### Band gap and bulk modulus of crystals that contain aluminium

Each row is one of 9 crystals that contain aluminium. The columns give band gap and bulk modulus. Every value was calculated with r2SCAN, using the unnamed code.

```
crystal,structure,band gap (eV),bulk modulus (GPa)
AlN,Fm-3m,5.52,276
AlN,P6_3/mmc,4.03,222
CdAl2O4,spinel,3.41,196
ScAlMgO4,R3m,5.07,180
Al4C3,R-3m,1.71,171
LiAlO2,R-3m,7.48,150
Ti3Al,P-6m2,0.00,117
Ti3Al,Fm-3m,0.00,114
Al2Cu,P4/mmm,0.00,102
```

- Sorting by band gap roughly sorts by bulk modulus too. The crystals with a larger band gap mostly show a higher bulk modulus.
- Not every pair fits. For LiAlO2, the band gap is 7.48 eV, larger than the 4.03 eV of AlN (P6_3/mmc). Its bulk modulus of 150 GPa is lower than the 222 GPa of AlN (P6_3/mmc).
- The 3 crystals that contain oxygen have a mean band gap of 5.32 eV. The others average 1.88 eV.